**Point defects in crystals that contain nitrogen: computed change in volume per atom and maximum gap near the Fermi level**

The change in volume per atom and maximum gap near the Fermi level of 19 point defects in crystals that contain nitrogen, calculated at the PBEsol level with the unnamed code, are listed in the table.

| crystal | crystal structure | defect | change in volume (%) | max. gap near the Fermi level (eV) |
|---|---|---|---|---|
| AlN | wurtzite | Si-doped, cell of 48 atoms | 0.1 | 4.0 |
| BN | wurtzite | Se-doped, cell of 48 atoms | 5.3 | 1.6 |
| GaN | wurtzite | 6.25% O, +2% biaxial strain in the (0001) plane | 0.7 | 1.5 |
| Ge3Sn3N8 | Pm | Sb-doped, cell of 28 atoms | 3.2 | 0.5 |
| ZrHf2N4 | R3m | 12.5% O | −0.4 | 0.8 |
| SiC2N4 | Pn-3m | Ge-doped, cell of 56 atoms | 2.2 | 2.6 |
| Ge3N4 | P6_3/m | 12.5% O | 3.2 | 1.0 |
| SiGeN2O | P2_1 | Ga-doped, cell of 30 atoms | 2.5 | 3.5 |
| Mg3N2 | P6_3/mmc | P-doped, cell of 70 atoms | 1.9 | 1.3 |
| HfGe2N4 | Cc | C-doped, cell of 28 atoms | 1.0 | 1.0 |
| Ta3N5 | Cmcm | 8.33% Sn | 1.1 | 1.4 |
| ScAlN2 | Cm | Si-doped, cell of 36 atoms | −0.7 | 0.8 |
| Ta3NbN4O4 | Cm | 8.33% C | 0.6 | 1.3 |
| Ge2N2O | Cmc2_1 | 6.25% P | 1.4 | 2.5 |
| PtN2 | Pa-3 | In-doped, cell of 48 atoms | 1.5 | 1.2 |
| Ga3InN4 | P6_3mc | Ge-doped, cell of 32 atoms | 0.8 | 0.9 |
| ZnSiN2 | I-42d | Mg-doped, cell of 40 atoms | 0.4 | 3.2 |
| Si2GeN4 | Pm | 12.5% Bi | 2.1 | 1.7 |
| ScGaN2 | R-3m | 25% Ca | 2.9 | 1.6 |

No clear relation between change in volume per atom and maximum gap near the Fermi level is apparent in this set. The upper end of the change in volume per atom range is occupied by Se-doped BN (5.3 %) and the lower end by Si-doped ScAlN2 (−0.7 %).